### Calculated values of ionisation energy, electron affinity and band gap for films with (11-20) faces

The table below lists the ionisation energy, electron affinity and band gap of 13 films with (11-20) faces. All values were calculated with r2SCAN in GPAW. The structures used here come from an earlier relaxation with PBE.

| crystal | crystal structure | film | ionisation energy (eV) | electron affinity (eV) | band gap (eV) |
|---|---|---|---|---|---|
| LiBC(11-20) | P6_3/mmc | 5.5 Å | 4.29 | 3.3 | 1.02 |
| SiGe(11-20) | wurtzite | 9.9 Å, H-capped | 4.77 | 3.2 | 1.60 |
| Ge(11-20) | R-3 | 7.5 Å, H-capped | 4.84 | 3.6 | 1.24 |
| GeTe(11-20) | R3m | 8.4 Å | 4.92 | 4.1 | 0.85 |
| AlGa2SbAs2(11-20) | P3m1 | 8.3 Å | 5.17 | 4.0 | 1.20 |
| AlGaSbP(11-20) | P3m1 | 8.3 Å | 5.31 | 3.8 | 1.47 |
| CuAgCl2(11-20) | P3m1 | 7.9 Å | 5.57 | 3.9 | 1.63 |
| GaAlAs2(11-20) | R3m | 4.1 Å | 5.72 | 3.7 | 2.06 |
| AlGa2As2P(11-20) | P3m1 | 4.0 Å | 5.77 | 3.6 | 2.15 |
| GaAlP2(11-20) | P3m1 | 7.8 Å | 5.98 | 3.9 | 2.11 |
| AlP(11-20) | wurtzite | 7.8 Å | 6.14 | 3.9 | 2.26 |
| Zn2SeS(11-20) | P3m1 | 7.9 Å | 6.32 | 3.5 | 2.84 |
| BN(11-20) | wurtzite | 7.7 Å | 6.89 | 2.4 | 4.54 |

At 6.89 eV, the ionisation energy of BN(11-20) is the highest in the table. At the other end stands LiBC(11-20), with 4.29 eV. The band gap broadly follows the ionisation energy. AlGa2SbAs2(11-20) and SiGe(11-20) form an exception. The ionisation energy of AlGa2SbAs2(11-20) (5.17 eV) is higher than that of SiGe(11-20) (4.77 eV). Even so, the band gap of AlGa2SbAs2(11-20) (1.20 eV) is smaller than that of SiGe(11-20) (1.60 eV). The 3 crystals that contain germanium have a mean ionisation energy of 4.84 eV. The others average 5.72 eV.